# Density, band gap and mean nearest-neighbour distance for crystals that contain bromine

The table lists density, band gap and mean nearest-neighbour distance for 12 crystals that contain bromine, calculated with rSCAN in GPAW.

| crystal | density (g/cm³) | band gap (eV) | mean nearest-neighbour distance (Å) |
|---|---|---|---|
| LiBr (rock salt) | 3.5 | 5.8 | 2.74 |
| Na4BrCl3 (Pm-3m) | 2.5 | 5.6 | 2.85 |
| LiBr (zinc blende) | 2.9 | 5.6 | 2.54 |
| Na4Br3Cl (Pm-3m) | 3.0 | 5.1 | 2.93 |
| KBr (rock salt) | 2.8 | 5.0 | 3.29 |
| RbBr (rock salt) | 3.3 | 4.8 | 3.46 |
| RbBr (CsCl type) | 3.9 | 4.8 | 3.57 |
| KBr (CsCl type) | 3.2 | 4.8 | 3.43 |
| Cs2BrF (P4/mbm) | 4.3 | 4.6 | 3.09 |
| NaAgIBr (R3m) | 5.0 | 2.5 | 2.98 |
| Cs2TeBr6 (Fm-3m) | 4.3 | 2.2 | 2.98 |
| CuBr (zinc blende) | 5.2 | 0.9 | 2.46 |

Crystals with a higher density mostly have a smaller band gap. Against the tendency: density 3.5 g/cm³ for LiBr (rock salt) and 2.8 g/cm³ for KBr (rock salt), band gap 5.8 eV and 5.0 eV. The band gap of LiBr (rock salt) is thus larger despite its higher density.